This table holds calculated maximum gap near the Fermi level, defect formation energy and maximum shift of a host atom for 6 antimony interstitials in crystals that contain antimony. The method is PBEsol, and the program is VASP 6.6.1.

```
crystal	crystal structure	defect	max. gap near the Fermi level (eV)	defect formation energy (eV)	max. shift of a host atom (Å)
Ga3SbAsP	Imm2	Sb interstitial, cell of 31 atoms	0.211	2.917	1.4
Li2BiSbO6	R3	Sb interstitial, cell of 41 atoms	1.307	-2.283	3.1
Li3Sb	P6_3/mmc	Sb interstitial, cell of 25 atoms	0.421	0.706	2.3
BaSb2O6	P-31m	Sb interstitial, cell of 28 atoms	0.820	4.394	0.9
AlSb	Cmc2_1	Sb interstitial, +0.5% biaxial strain in the (11-20) plane, cell of 33 atoms	0.271	2.615	1.6
Al4Sb3P	P-43m	Sb interstitial, cell of 33 atoms	0.389	2.785	1.2
```

Crystals with a larger maximum shift of a host atom mostly have a lower defect formation energy. The Sb interstitial in Ga3SbAsP and the Sb interstitial in Al4Sb3P go against this. The Sb interstitial in Ga3SbAsP has the larger maximum shift of a host atom, 1.4 Å to 1.2 Å, while its defect formation energy of 2.917 eV is higher than the 2.785 eV of the Sb interstitial in Al4Sb3P. The defect formation energy ranges from -2.283 eV for the Sb interstitial in Li2BiSbO6 up to 4.394 eV for the Sb interstitial in BaSb2O6.

The defects are neutral, and their energies are for atoms exchanged with the pure elements.